### A table of volume per atom, density and formation energy for crystals of four elements

The following table gives 14 crystals of four elements together with their volume per atom, density and formation energy, as obtained from r2SCAN+rVV10 calculations run in VASP 6.6.1. The column with the mean atomic mass follows from the formula alone, not from the calculations.

```
crystal,structure,volume per atom (Å³),density (g/cm³),formation energy (eV/atom),mean atomic mass (u)
TiSn2Se2S4,Cm,23.14,4.6,-0.81,63
In3B3P2N4,P3m1,12.81,5.3,0.02,41
Na2Cu2TeSe,P4mm,20.25,5.2,-0.64,63
Pt3Te2Se2S2,P3m1,21.59,9.1,-0.40,118
LaNbSi2O8,I-4m2,11.78,4.9,-3.12,35
TiTaSn2O6,Pmm2,12.92,7.2,-2.39,56
GaBi2SbTe6,Cm,33.01,6.9,-0.20,138
HfTiSe2S2,Cm,22.31,5.6,-1.56,75
Ca2TiSnO6,R3,12.70,4.5,-3.02,34
NbWSe2S2,Pm,20.11,6.9,-0.94,83
SbAsTe2Se,R3m,28.75,6.1,-0.12,106
ZrPd4Te5Se5,P3m1,23.41,7.3,-0.46,103
Si3GeSn2N8,Pm,12.31,4.9,-0.52,36
Al2B2PN3,P-6m2,15.30,2.0,0.94,19
```

If you sort the table by mean atomic mass, you will find that a higher mean atomic mass generally means a larger volume per atom. One exception is worth pointing out: Si3GeSn2N8 has a higher mean atomic mass than Al2B2PN3 (36 u against 19 u), but its volume per atom is smaller, 12.31 Å³ compared with 15.30 Å³. Comparing NbWSe2S2 with TiSn2Se2S4 gives another counterexample. The mean atomic mass of NbWSe2S2, at 83 u, is higher than the 63 u of TiSn2Se2S4, whereas its volume per atom, at 20.11 Å³, is smaller than the 23.14 Å³ found for TiSn2Se2S4. If we separate out the 5 crystals that contain tellurium, their volume per atom averages 25.40 Å³, against 15.93 Å³ for the others. At one end of the range is GaBi2SbTe6, whose volume per atom is largest in the table at 33.01 Å³, and at the other end is LaNbSi2O8, whose volume per atom is smallest, at 11.78 Å³.